For 9 crystals of space group P4mm, we calculated the elastic constant C33 and transverse speed of sound with EAM, using LAMMPS, and gathered the results in the table.

```
crystal    C33 (GPa)  transverse speed of sound (km/s)
Fe2Co3Ni3        193                               2.6
TiTaW2           286                               2.6
Fe2Co3Pd3        195                               2.3
Co3Pd3Pt2        254                               2.2
CoNi2Pt          200                               2.2
Co3Ni3Pt2        242                               2.1
CoNiCuPt         196                               2.1
Ni2PdPt          206                               2.1
Fe2Co3Pt3        185                               1.9
```

In this set, the elastic constant C33 does not follow the transverse speed of sound in any obvious way.